Density of states near the Fermi level and formation energy for a set of crystals of space group P-4m2

The table lists density of states near the Fermi level and formation energy for 14 crystals of space group P-4m2. All values were calculated with PBE in Quantum ESPRESSO.

| crystal | DOS within 0.2 eV of the Fermi level (states/eV per atom) | formation energy (eV/atom) |
|---|---|---|
| RbInCuN2 | 0.90 | 0.4929 |
| RbGaCuN2 | 0.41 | 0.2910 |
| SiGe2Pb | 0.11 | 0.2201 |
| Sc3Ta3Cd2 | 0.77 | 0.1281 |
| Mn2CuAuAs2 | 0.46 | 0.0267 |
| RbAlCuN2 | 0.50 | -0.0949 |
| NiPd2MoGe2 | 1.03 | -0.1460 |
| Ga4BiN3 | 0.27 | -0.1485 |
| Zr2Al3Sn3 | 0.53 | -0.1906 |
| RbTaCuN2 | 0.61 | -0.2332 |
| Zr2Al3In3 | 0.52 | -0.2506 |
| Mg2PbP2 | 0.43 | -0.2639 |
| Ba3Cd2Bi3 | 0.36 | -0.5121 |
| Ti3C2F | 0.83 | -0.8920 |

NiPd2MoGe2 and SiGe2Pb mark the two ends of the density of states near the Fermi level range. The value is 1.03 states/eV per atom for NiPd2MoGe2 and 0.11 states/eV per atom for SiGe2Pb. In this table the density of states near the Fermi level and the formation energy show no clear relation. Down the group, with only one element changed, the density of states near the Fermi level changes direction along the way: RbAlCuN2 0.50 states/eV per atom, RbGaCuN2 0.41 states/eV per atom, RbInCuN2 0.90 states/eV per atom.